# Effective hole mass, volume per atom, elastic constant C11 and minimum direct gap for a set of crystals that contain copper

This table covers 6 crystals that contain copper. The columns give effective hole mass, volume per atom, elastic constant C11 and minimum direct gap, calculated with WC using SIESTA 5.4.2.

| crystal | hole mass (mₑ) | volume per atom (Å³) | C11 (GPa) | minimum direct gap (eV) |
|---|---|---|---|---|
| CuBiNF (P3m1) | 2.05 | 17.0 | 95 | 0.78 |
| Cu2Se (Pn-3m) | 0.78 | 23.5 | 57 | 1.63 |
| Cu2S (Pn-3m) | 0.51 | 19.6 | 74 | 1.51 |
| CuAsS2 (P3m1) | 0.33 | 18.1 | 144 | 0.83 |
| CuAuI2 (P3m1) | 0.28 | 30.4 | 49 | 0.51 |
| Ga3CuP2Se2 (P-4m2) | 0.19 | 21.3 | 132 | 0.42 |

On the whole, the elastic constant C11 drops as the volume per atom rises. The tendency does not hold for CuAsS2 and CuBiNF. CuAsS2 has a larger volume per atom (18.1 Å³ vs. 17.0 Å³). Its elastic constant C11 is nonetheless higher (144 GPa vs. 95 GPa). CuAsS2 has the highest elastic constant C11 in the table, at 144 GPa. CuAuI2 has the lowest, at 49 GPa.